Calculated Young's modulus, formation energy and bulk modulus for crystals that contain aluminium

Below are 13 crystals that contain aluminium with their Young's modulus, formation energy and bulk modulus, all computed at the PBEsol+D3(BJ) level using SIESTA.

| crystal | Young's modulus (GPa) | formation energy (eV/atom) | bulk modulus (GPa) |
|---|---|---|---|
| AlSb (zinc blende) | 75.55 | -0.044 | 58.00 |
| Al2SbAs (R3m) | 85.47 | -0.176 | 64.43 |
| AlIn5P6 (P3m1) | 85.48 | -0.183 | 72.62 |
| AlHgAsSe (R3m) | 64.21 | -0.319 | 66.94 |
| Al3As2P (Imm2) | 105.16 | -0.423 | 78.95 |
| ZnAlAsSe (R3m) | 83.72 | -0.448 | 69.75 |
| Al5As2P3 (I-4m2) | 109.59 | -0.451 | 82.79 |
| AlGaPN (R3m) | 146.73 | -0.587 | 114.85 |
| Al3P2N (P3m1) | 126.80 | -0.598 | 104.38 |
| Al2PN (P3m1) | 139.88 | -0.774 | 116.98 |
| Al2SeS (R3m) | 57.62 | -0.774 | 38.19 |
| AlInO3 (R3c) | 265.64 | -2.516 | 177.82 |
| LuAl3O6 (R3) | 285.34 | -3.359 | 201.96 |

The highest bulk modulus in the table belongs to LuAl3O6 (201.96 GPa), the lowest to Al2SeS (38.19 GPa). Crystals with a higher bulk modulus tend to have a higher Young's modulus as well. Despite a bulk modulus of 66.94 GPa, higher than the 58.00 GPa of AlSb, AlHgAsSe has a Young's modulus of 64.21 GPa, which is lower than the 75.55 GPa of AlSb.